## Table of change in volume per atom, distance to the site's neighbours and substitution energy for point defects in crystals that contain aluminium

The table below lists the change in volume per atom, distance to the site's neighbours and substitution energy of 18 point defects in crystals that contain aluminium, all calculated with PET-OMat-S in UPET 0.3.1.

```
crystal,crystal structure,defect,change in volume (%),mean distance to neighbours (Å),substitution energy (eV)
La3Al11,Immm,"Y-doped, cell of 28 atoms",-1.25,3.34,0.3
TiAl4Cu,Cmmm,"Fe-doped, cell of 24 atoms",-1.25,2.59,-0.8
LiZrAlPd,F-43m,"Ta-doped, cell of 32 atoms",-0.94,2.70,1.4
BaAl9Fe2,P6/mmm,"Co-doped, cell of 24 atoms",-0.49,2.48,-0.7
ZnAl6,R-3m,"Si-doped, cell of 28 atoms",-0.48,2.83,0.5
AlGa3As2N2,P3m1,"Mg-doped, cell of 32 atoms",-0.22,2.00,0.8
BaHfAl6Ni4,P6/mmm,"Co-doped, cell of 36 atoms",-0.04,2.54,0.6
NbAl3,I4/mmm,"As-doped, cell of 36 atoms",0.16,2.84,1.0
Al3GaIn2N6,P3m1,"Ge-doped, cell of 36 atoms",0.36,1.94,2.9
Al3PN2,P3m1,"Sc-doped, cell of 36 atoms",1.81,2.15,-1.2
AlGa5Sb6,P3m1,"Pb-doped, cell of 36 atoms",2.13,2.95,1.0
MgAl2O4,spinel,"Na-doped, cell of 28 atoms",2.30,2.10,4.7
Al2Hg3S6,R3,"Sn-doped, cell of 33 atoms",2.36,2.52,2.1
SrAl4,I4/mmm,"Cs-doped, cell of 25 atoms",2.45,3.55,2.1
Al2Ga3InN6,P3m1,"Cd-doped, cell of 36 atoms",2.63,2.26,4.5
Al3CuAg,P3m1,"In-doped, cell of 30 atoms",2.77,2.91,1.5
ScAlGa2O6,R3,"Cd-doped, cell of 40 atoms",3.11,2.27,3.4
Al5Co2,P6_3/mmc,"Pb-doped, cell of 28 atoms",4.08,2.74,3.4
```

Of all the crystals here, Sc-doped Al3PN2 has the lowest substitution energy, -1.2 eV, and Na-doped MgAl2O4 the highest, 4.7 eV. As a rule, though with exceptions, the change in volume per atom is larger where the substitution energy is higher. This does not hold for Ta-doped LiZrAlPd and Sc-doped Al3PN2, though: the substitution energy of Ta-doped LiZrAlPd is higher (1.4 eV compared with -1.2 eV), yet its change in volume per atom is smaller than that of Sc-doped Al3PN2 (-0.94 % compared with 1.81 %). A further exception: Na-doped MgAl2O4 has a higher substitution energy than In-doped Al3CuAg (4.7 eV and 1.5 eV), and still its change in volume per atom of 2.30 % is smaller than the 2.77 % of In-doped Al3CuAg. All defects here are neutral. Their energies are for atoms exchanged with the pure elements.